Sheets that contain selenium: energy above the bulk and minimum direct gap

Here we look at 6 sheets that contain selenium. For each one, the table gives the energy above the bulk and minimum direct gap, calculated with PBE+D3 using GPAW 26.7.0.

| crystal | form | energy above the bulk (J/m²) | minimum direct gap (eV) |
|---|---|---|---|
| Ga2SeS | 3 layers | 0.274 | 1.5 |
| InSe | 2 layers | 0.288 | 1.0 |
| SnSe2 | 2 layers | 0.318 | 1.0 |
| SnSeS | 4 layers | 0.316 | 0.8 |
| GaInSeS | 4 layers | 0.295 | 0.6 |
| Sb2TeSe2 | 2 layers | 0.350 | 0.5 |

- The energy above the bulk runs from 0.274 J/m² for Ga2SeS up to 0.350 J/m² for Sb2TeSe2.
- The energy above the bulk and the minimum direct gap tend to move in opposite directions: where the energy above the bulk is higher, the minimum direct gap is mostly smaller.
- Here is one case that does not fit: the energy above the bulk is 0.318 J/m² for SnSe2 and 0.295 J/m² for GaInSeS, while the minimum direct gap is 1.0 eV for SnSe2 and 0.6 eV for GaInSeS, so SnSe2 has the larger minimum direct gap of the two.
- The 3 crystals that contain sulfur have a mean energy above the bulk of 0.295 J/m². For the others, the mean is 0.319 J/m².